Formation energy, volume per atom and density in a set of crystals of two elements

For 17 crystals of two elements, the formation energy, volume per atom and density were calculated with PET-OMAD-S using UPET, and the results are collected in the table below.

```
crystal	structure	formation energy (eV/atom)	volume per atom (Å³)	density (g/cm³)
HfTa3	P-6m2	0.248	18.790	15.937
Ga3Pt	Pm-3n	-0.338	15.457	10.858
WAs2	I4/mmm	0.166	18.204	10.146
ReP3	Pnma	-0.400	15.281	7.583
AlCu3	Pm-3n	-0.150	12.133	7.446
LaZn	CsCl type	-0.352	24.861	6.822
BaGa4	I4/mmm	-0.459	21.793	6.343
TiZn	CsCl type	-0.219	14.878	6.320
CuI	wurtzite	-0.247	26.421	5.985
Ga2Te3	Cc	-0.269	30.506	5.685
AlSb	NiAs type	0.017	23.069	5.353
V2Al	I4/mmm	-0.145	13.856	5.148
SnS	P4_2/mmc	-0.188	24.961	5.015
BaGe	NiAs type	-0.082	34.793	5.010
SrSi2	R-3m	-0.367	24.196	3.289
BaSr3	Fm-3m	0.005	52.918	3.139
Si3C	Pmn2_1	0.116	14.596	2.738
```

In this table the density and the formation energy vary without any obvious connection to one another.